We ran PBE0@PBE calculations in GPAW for 12 films with (11-20) faces that contain tellurium. The table gives the resulting minimum direct gap, ionisation energy and electron affinity for each of them. All calculations start from structures relaxed beforehand with PBEsol.

| crystal | crystal structure | film | minimum direct gap (eV) | ionisation energy (eV) | electron affinity (eV) |
|---|---|---|---|---|---|
| NaSbTe2(11-20) | R-3m | 6.5 Å | 1.096 | 4.844 | 3.7 |
| GeTe(11-20) | R3m | 6.2 Å | 1.563 | 5.282 | 3.9 |
| Ge2SnTe2Se(11-20) | P3m1 | 6.3 Å | 1.597 | 5.114 | 3.8 |
| Ge3TeSeS(11-20) | P3m1 | 9.9 Å | 1.706 | 5.204 | 3.6 |
| NaBiTe2(11-20) | R3m | 5.2 Å | 2.324 | 6.024 | 3.8 |
| CaPbTe2(11-20) | R-3m | 9.0 Å | 2.902 | 5.313 | 2.7 |
| Zn3Hg2TeS4(11-20) | – | 8 Å, Te at the surface | 3.076 | 6.477 | 3.4 |
| Zn4TeS3(11-20) | P3m1 | 9.8 Å | 3.300 | 6.161 | 2.9 |
| Zn2TeS(11-20) | R3m | 8.1 Å | 3.520 | 6.401 | 2.9 |
| MgCdTe2(11-20) | P3m1 | 6.9 Å | 3.641 | 6.444 | 2.8 |
| Cd2TeSe(11-20) | P3m1 | 4.4 Å | 3.655 | 6.588 | 2.9 |
| MgZnTe2(11-20) | R3m | 4.4 Å | 4.126 | 6.555 | 2.4 |

In most cases, the crystal with the larger minimum direct gap also has the higher ionisation energy. An exception: Zn2TeS(11-20) has a minimum direct gap of 3.520 eV and Zn3Hg2TeS4(11-20) one of 3.076 eV, so the minimum direct gap of Zn2TeS(11-20) is larger. Even so, the ionisation energy of Zn2TeS(11-20) (6.401 eV) is lower than that of Zn3Hg2TeS4(11-20) (6.477 eV). If you take only the 3 crystals that contain germanium, the mean ionisation energy is 5.200 eV, compared with 6.090 eV for the rest.